## Calculated lattice parameter a, band gap and density of crystals of space group Fd-3m that contain oxygen

The table below gives calculated lattice parameter a, band gap and density for 9 crystals of space group Fd-3m that contain oxygen, obtained with PBE as implemented in the unnamed code.

```
crystal,a (Å),band gap (eV),density (g/cm³)
MnO2,8.12,0.59,4.312
TiO2,8.39,3.27,1.794
Fe3O4,8.53,0.00,4.963
Ga3O4,8.61,0.00,5.681
In2Si2O7,9.54,1.81,6.090
NaTe2O6,10.47,0.00,4.331
KTe2O6,10.50,0.00,4.474
Nd2Hf2O7,10.70,0.59,8.214
La2Zr2O7,10.86,3.99,5.939
```

In most cases, the entries with a larger lattice parameter a are also those with a higher density. The trend does not hold for NaTe2O6 and Fe3O4. Although NaTe2O6 has the larger lattice parameter a of the two (10.47 Å versus 8.53 Å), its density of 4.331 g/cm³ is lower than that of Fe3O4 (4.963 g/cm³). With PBE, volumes generally come out slightly above measured values, and densities slightly below.